### Point defects in crystals that contain zirconium: calculated defect formation energy and outward shift of the neighbours

The table below lists the defect formation energy and outward shift of the neighbours of 15 point defects in crystals that contain zirconium. I calculated all values with PET-OMAD-S in UPET 0.3.1.

```json
[
  {"crystal": "ZrHfTa2Si4", "crystal structure": "Pmm2", "defect": "Hf vacancy, cell of 31 atoms", "defect formation energy (eV)": 2.5, "mean outward shift of neighbours (Å)": -0.07},
  {"crystal": "Zr2HfTiSi8", "crystal structure": "Cm", "defect": "Ti-on-Zr antisite, cell of 24 atoms", "defect formation energy (eV)": 0.5, "mean outward shift of neighbours (Å)": -0.05},
  {"crystal": "ZrMoSi", "crystal structure": "Fmmm", "defect": "Zr vacancy, cell of 23 atoms", "defect formation energy (eV)": 1.8, "mean outward shift of neighbours (Å)": -0.07},
  {"crystal": "ZrHfC2", "crystal structure": "P4/mmm", "defect": "C vacancy (next to 4 Hf and 2 Zr), cell of 31 atoms", "defect formation energy (eV)": 1.3, "mean outward shift of neighbours (Å)": 0.09},
  {"crystal": "ZrMo2", "crystal structure": "I4_1/amd", "defect": "Zr vacancy, −0.8% biaxial strain in the (001) plane, cell of 23 atoms", "defect formation energy (eV)": 4.8, "mean outward shift of neighbours (Å)": -0.01},
  {"crystal": "ZrTaC2", "crystal structure": "R-3m", "defect": "Zr-on-Ta antisite, cell of 28 atoms", "defect formation energy (eV)": -0.4, "mean outward shift of neighbours (Å)": 0.05},
  {"crystal": "Zr3WMo2N6", "crystal structure": "R3", "defect": "Mo-on-Zr antisite (site 2 of 3), cell of 36 atoms", "defect formation energy (eV)": 2.1, "mean outward shift of neighbours (Å)": -0.03},
  {"crystal": "ZrNbN2", "crystal structure": "P-6m2", "defect": "Nb vacancy, cell of 35 atoms", "defect formation energy (eV)": 3.4, "mean outward shift of neighbours (Å)": 0.12},
  {"crystal": "ZrW2", "crystal structure": "cubic Laves", "defect": "Zr vacancy, cell of 23 atoms", "defect formation energy (eV)": 5.1, "mean outward shift of neighbours (Å)": 0.00},
  {"crystal": "Zr2HfTiN4", "crystal structure": "I4/mmm", "defect": "Ti-on-Hf antisite, cell of 32 atoms", "defect formation energy (eV)": 0.3, "mean outward shift of neighbours (Å)": -0.02},
  {"crystal": "Zr3NbC4", "crystal structure": "R-3m", "defect": "C vacancy (next to 3 Nb and 3 Zr), cell of 31 atoms", "defect formation energy (eV)": 1.2, "mean outward shift of neighbours (Å)": 0.08},
  {"crystal": "ZrHf", "crystal structure": "WC type", "defect": "Hf vacancy, +3% biaxial strain in the (0001) plane, cell of 35 atoms", "defect formation energy (eV)": 2.3, "mean outward shift of neighbours (Å)": 0.00},
  {"crystal": "ZrTiC2", "crystal structure": "R-3m", "defect": "Ti vacancy, cell of 27 atoms", "defect formation energy (eV)": 9.4, "mean outward shift of neighbours (Å)": 0.10},
  {"crystal": "ZrCuSi2", "crystal structure": "P4/nmm", "defect": "Zr vacancy, cell of 31 atoms", "defect formation energy (eV)": 4.6, "mean outward shift of neighbours (Å)": -0.07},
  {"crystal": "ZrHfTiN3", "crystal structure": "P3m1", "defect": "Zr-on-Ti antisite, cell of 24 atoms", "defect formation energy (eV)": 0.1, "mean outward shift of neighbours (Å)": 0.06}
]
```

Averaged over the 4 crystals that contain silicon, the outward shift of the neighbours is -0.07 Å, compared with 0.04 Å for the remaining crystals. If I sort the crystals by outward shift of the neighbours, the defect formation energies show no clear pattern along the list. Each defect is neutral, and its energy is taken relative to the pure elements with which atoms are exchanged.